## Calculated values of minimum direct gaps for crystals that contain titanium

Calculations with LDA in GPAW were carried out for 15 crystals that contain titanium. The resulting minimum direct gaps are summarized in the table. The geometries used here had been obtained beforehand by relaxation with PBEsol. No calculation is required for the mean atomic mass, which is determined by the formula.

```
crystal     structure  mean atomic mass (u)  minimum direct gap (eV)
Ti2SnPb3O9         Pm                    65                    2.158
TiCu2HgS4       I-42m                    63                    0.458
KTi2BiO6        I-42m                    44                    2.106
NaTi2BiO6        C2/m                    42                    2.766
NaTi2BiO6       Fm-3m                    42                    1.688
NaTi2BiO6       I-42m                    42                    2.156
BaSrTi2O6       Fm-3m                    42                    1.770
CdTiO3            R-3                    42                    3.013
BaSr2Ti3O9     P4/mmm                    40                    2.047
BaCaTi2O6       Fm-3m                    37                    1.790
NaLaTi2O6       Fm-3m                    35                    1.758
LiLaTi2O6       I-42m                    34                    2.095
SrCaTi2O6       I-42m                    32                    2.111
TiO2           P6_222                    27                    3.453
TiSi5N8            Pm                    21                    2.254
```

A clear correlation between mean atomic mass and minimum direct gap is not found in the present data. Values of the minimum direct gap range from 0.458 eV for TiCu2HgS4 to 3.453 eV for TiO2.

These calculations leave open whether every crystal listed can actually be prepared. Some of them exist only on paper.